We start from 11 films that contain germanium. For each of them the table gives the ionisation energy and band gap, calculated at the optB88-vdW level with CP2K. The structures used here were not relaxed with the same method: they had been relaxed with PBE beforehand.

| crystal | crystal structure | film | ionisation energy (eV) | band gap (eV) |
|---|---|---|---|---|
| SiGeO4(001) | P2_1 | 14.3 Å | 8.3 | 2.6 |
| ZnGeN2(100) | Pna2_1 | 5.5 Å | 5.9 | 1.5 |
| SiGe3(11-20) | P3m1 | 4.0 Å, H-capped | 5.7 | 2.6 |
| GeO2(001) | – | 9 Å, O at the surface | 7.3 | 0.5 |
| Ge2SnTeSe2(11-20) | P3m1 | 4.2 Å | 5.1 | 1.0 |
| TiGe2O6(001) | C2 | 11.7 Å | 8.7 | 3.5 |
| Pt3Ge2(100) | Cmcm | 3.5 Å | 5.2 | 0.2 |
| GeSn(110) | zinc blende | 11.0 Å, H-capped | 4.7 | 0.3 |
| Ge4SnC(11-20) | P3m1 | 3.9 Å | 4.7 | 0.3 |
| In2Ge2O7(110) | C2/m | 5.3 Å | 7.7 | 1.5 |
| SiGe4(100) | C2/m | 17.4 Å, H-capped | 4.2 | 0.6 |

In most cases, the crystal with the larger band gap also has the higher ionisation energy. Compare SiGe4(100) with Pt3Ge2(100). Although SiGe4(100) has the larger band gap of the two (0.6 eV against 0.2 eV), its ionisation energy of 4.2 eV is lower than the 5.2 eV of Pt3Ge2(100). The ionisation energy is highest for TiGe2O6(001), at 8.7 eV, and lowest for SiGe4(100), at 4.2 eV.